All values in the following table come from mBJ calculations in VASP and give the gap between filled and empty levels and maximum atomic spin moment of 12 point defects in crystals that contain nitrogen. Structure relaxation was done separately with PBEsol before the calculations shown here.

```
crystal	crystal structure	defect	gap between filled and empty levels (eV)	max. spin moment of an atom (μB)
Si2GeN4	I-42d	Sb-doped, cell of 28 atoms	0.122	0.197
Si3Ge3N8	R3	Ge vacancy, cell of 27 atoms	1.675	0.593
Ge3N4	I-43d	Ge vacancy, cell of 27 atoms	1.897	0.590
ScAlN2	Cm	Fe-doped, +1.5% biaxial strain in the (10-10) plane, cell of 36 atoms	2.057	3.842
Si4SeN4O	Cm	N interstitial, cell of 31 atoms	3.094	0.612
Sc3Al2N5	C2/m	far pair of C dopants, cell of 30 atoms	0.178	0.391
TaNb2N3	R32	Nb vacancy, −1% biaxial strain in the (0001) plane, cell of 23 atoms	0.000	0.173
Si3N4	P31c	N vacancy (site 4 of 4), cell of 27 atoms	0.000	0.117
ZnGeN2	R3m	N interstitial, cell of 29 atoms	0.000	0.227
Sc2AlN3	Immm	Hg-doped, −1.5% biaxial strain in the (001) plane, cell of 30 atoms	0.446	0.168
AlB5N6	R3	B vacancy (site 1 of 3), cell of 47 atoms	0.480	0.524
AlBN2	Pm	B vacancy, cell of 31 atoms	0.197	0.328
```

Fe-doped ScAlN2 shows the largest maximum atomic spin moment in this set, 3.842 μB, and the N vacancy in Si3N4 the smallest, 0.117 μB. As a rule of thumb for this table, a larger gap between filled and empty levels goes along with a larger maximum atomic spin moment, though not in every case.

Hg-doped Sc2AlN3 and the N interstitial in ZnGeN2 break the pattern: Hg-doped Sc2AlN3 has the larger gap between filled and empty levels of the two (0.446 eV versus 0.000 eV), and still its maximum atomic spin moment (0.168 μB) is smaller than that of the N interstitial in ZnGeN2 (0.227 μB). For the 3 crystals that contain scandium, the maximum atomic spin moment averages 1.467 μB, whereas the other crystals come to 0.373 μB on average.